**Calculated maximum shift of a host atom, defect formation energy and outward shift of the neighbours of point defects in crystals that contain caesium**

Calculated values of maximum shift of a host atom, defect formation energy and outward shift of the neighbours are given below for 7 point defects in crystals that contain caesium. All were obtained with SevenNet-l3i5+D3(BJ) using SevenNet 0.13.0.

| crystal | crystal structure | defect | max. shift of a host atom (Å) | defect formation energy (eV) | mean outward shift of neighbours (Å) |
|---|---|---|---|---|---|
| CsPH2O4 | P2_1/m | O vacancy (site 1 of 3), cell of 31 atoms | 1.03 | 3.4 | -1.0 |
| Cs2Ge2Br3Cl3 | Cm | Cl vacancy (1-fold site), cell of 29 atoms | 0.69 | 2.5 | -0.7 |
| Cs2TeCl6 | Fm-3m | Te-on-Cl antisite, cell of 36 atoms | 0.24 | 2.2 | -0.2 |
| Cs2HfF6 | P-3m1 | Cs vacancy, cell of 26 atoms | 0.14 | 5.2 | 0.1 |
| Cs2LiGaF6 | P-3m1 | Cs vacancy, cell of 29 atoms | 0.12 | 5.2 | 0.0 |
| CsBr | rock salt | Br vacancy, cell of 31 atoms | 0.04 | 2.3 | 0.0 |
| Cs2PtI6 | Fm-3m | Cs vacancy, cell of 35 atoms | 0.03 | 3.7 | 0.0 |

The outward shift of the neighbours is mostly smaller where the maximum shift of a host atom is larger. This tendency is not followed by the Cs vacancy in Cs2HfF6 and the Br vacancy in CsBr. Although the Cs vacancy in Cs2HfF6 has the larger maximum shift of a host atom (0.14 Å against 0.04 Å), its outward shift of the neighbours is larger (0.1 Å against 0.0 Å).

The defects are taken as neutral, and their energies refer to atoms exchanged with the pure elements.